Table of change in volume per atom and distance to the site's neighbours for bismuth-doped crystals

All values in the table below are results of calculations with r2SCAN in the unnamed plane-wave code. They give the change in volume per atom and distance to the site's neighbours of 12 bismuth-doped crystals.

```
crystal,crystal structure,defect,change in volume (%),mean distance to neighbours (Å)
Si3Ge2SnN8,Pm,"Bi-doped, cell of 28 atoms",6.26,2.151
HfTi3O8,Cm,"Bi-doped, cell of 36 atoms",3.86,2.174
Cu2O,Pn-3m,"Bi-doped, cell of 24 atoms",6.19,2.344
CdO,rock salt,"Bi-doped, cell of 32 atoms",2.61,2.385
MnF2,P4_2/mnm,"Bi-doped, cell of 24 atoms",5.65,2.412
MnCo2Sn,Heusler,"Bi-doped, cell of 32 atoms",0.96,2.608
Si9Ge5,R3m,"Bi-doped, cell of 42 atoms",1.65,2.691
Al2Ga4Sb5As,P3m1,"Bi-doped, cell of 48 atoms",0.41,2.702
SiGe4,I-4m2,"Bi-doped, cell of 30 atoms",3.16,2.722
MgZnCdTe3,P3m1,"Bi-doped, cell of 36 atoms",0.22,2.834
GeTe,R3m,"Bi-doped, cell of 54 atoms",1.08,3.027
AuPdSn8,C222,"Bi-doped, cell of 30 atoms",0.66,3.054
```

- The largest distance to the site's neighbours in the table belongs to Bi-doped AuPdSn8, with 3.054 Å, and the smallest to Bi-doped Si3Ge2SnN8, with 2.151 Å.
- A larger change in volume per atom goes, as a rule, with a smaller distance to the site's neighbours.
- The tendency does not hold for Bi-doped SiGe4 and Bi-doped MnCo2Sn. With a change in volume per atom of 3.16 %, Bi-doped SiGe4 exceeds Bi-doped MnCo2Sn (0.96 %), but the distance to the site's neighbours of Bi-doped SiGe4, 2.722 Å, is larger than that of Bi-doped MnCo2Sn, 2.608 Å.
- The mean distance to the site's neighbours is 2.301 Å over the 3 crystals that contain oxygen and 2.689 Å over the remaining ones.